The lattice parameter a, density of states near the Fermi level and minimum optical phonon frequency of 8 crystals with the Heusler structure that contain molybdenum were calculated with PBE by means of GPAW. The values are reported in the table below.

| crystal | a (Å) | DOS within 0.2 eV of the Fermi level (states/eV per atom) | min. optical phonon at Γ (cm⁻¹) |
|---|---|---|---|
| Ta2OsMo | 6.4050 | 0.27 | 158.8 |
| TaWMo2 | 6.3951 | 0.47 | 161.1 |
| TaNbMo2 | 6.4565 | 0.62 | 182.5 |
| Ta2CoMo | 6.3129 | 0.69 | 141.8 |
| Ti2AlMo | 6.3539 | 0.71 | 162.8 |
| AlNi2Mo | 5.9080 | 0.87 | 138.9 |
| AlRu2Mo | 6.1145 | 0.97 | 139.7 |
| RuWMo2 | 6.2812 | 1.30 | -35.2 |

Of all entries, the density of states near the Fermi level of RuWMo2 is the highest, with 1.30 states/eV per atom. The density of states near the Fermi level of Ta2OsMo is the lowest, with 0.27 states/eV per atom. The lattice parameter a and the density of states near the Fermi level are broadly related in the opposite sense, a larger lattice parameter a usually going with a lower density of states near the Fermi level. Comparison of RuWMo2 with AlNi2Mo shows a departure from this pattern. The lattice parameter a of RuWMo2 is larger (6.2812 Å compared with 5.9080 Å), whereas its density of states near the Fermi level is higher (1.30 states/eV per atom compared with 0.87 states/eV per atom). The mean density of states near the Fermi level is 0.51 states/eV per atom among the 4 crystals that contain tantalum and 0.96 states/eV per atom among the remaining ones. Imaginary frequencies are given in the table with a negative sign. Their presence shows that the structure, as given, is not stable.